The table lists the shear modulus, elastic constant C33 and elastic constant C12 of 15 crystals of space group R3 that contain oxygen, calculated with PET-OMat-S in UPET. Calculations like these do not tell whether every listed crystal can be made. Some have never been made and exist only on paper.

```
crystal,shear modulus (GPa),C33 (GPa),C12 (GPa)
Li2NbVO6,38.9,188.4,58.87
LaFeRu2O6,44.2,173.4,169.84
VMnCrAlO6,50.7,260.9,206.07
SrMnFeSbO6,62.7,177.1,106.90
Sc2FeBiO6,62.7,184.3,132.37
HfZnFe2O6,67.0,238.2,146.55
InFe3O6,69.1,222.8,141.54
SrScMnFeO6,75.9,215.8,111.74
Li2ZrWO6,81.3,234.6,54.00
TiCr3O6,89.1,243.5,116.84
Al2FeRuO6,89.3,266.5,143.56
ScCrFeCoO6,90.9,255.4,145.99
Li2IrMoO6,93.4,241.3,64.92
LaAl2BiO6,95.1,301.7,112.95
YAl3O6,95.1,284.3,151.70
```

The elastic constant C33 generally follows the shear modulus: a higher shear modulus mostly comes with a higher elastic constant C33. Compare SrScMnFeO6 and VMnCrAlO6: the shear modulus is 75.9 GPa for SrScMnFeO6 and 50.7 GPa for VMnCrAlO6, yet the elastic constant C33 of SrScMnFeO6, 215.8 GPa, is lower than that of VMnCrAlO6, 260.9 GPa. The highest elastic constant C33 in the table belongs to LaAl2BiO6 (301.7 GPa), the lowest to LaFeRu2O6 (173.4 GPa).